Using SIESTA 5.4.2 with PBE+D3, the lattice parameter c, volume per atom and formation energy were calculated for 6 crystals of space group P-6m2 that contain selenium. The table shows the results.

| crystal | c (Å) | volume per atom (Å³) | formation energy (eV/atom) |
|---|---|---|---|
| Ba3Se2S | 23.431 | 34.699 | −2.24 |
| Al2SeS | 16.270 | 23.826 | −0.85 |
| Ga2SeS | 15.833 | 23.941 | −0.68 |
| GaSe | 16.044 | 25.471 | −0.63 |
| In2SeS | 16.452 | 28.768 | −0.60 |
| GaInSe2 | 16.425 | 27.842 | −0.58 |

In most cases, a crystal with a larger volume per atom also has a larger lattice parameter c. The tendency does not hold for Ga2SeS and Al2SeS: Ga2SeS has the larger volume per atom, 23.941 Å³ against 23.826 Å³, but a smaller lattice parameter c, 15.833 Å against 16.270 Å.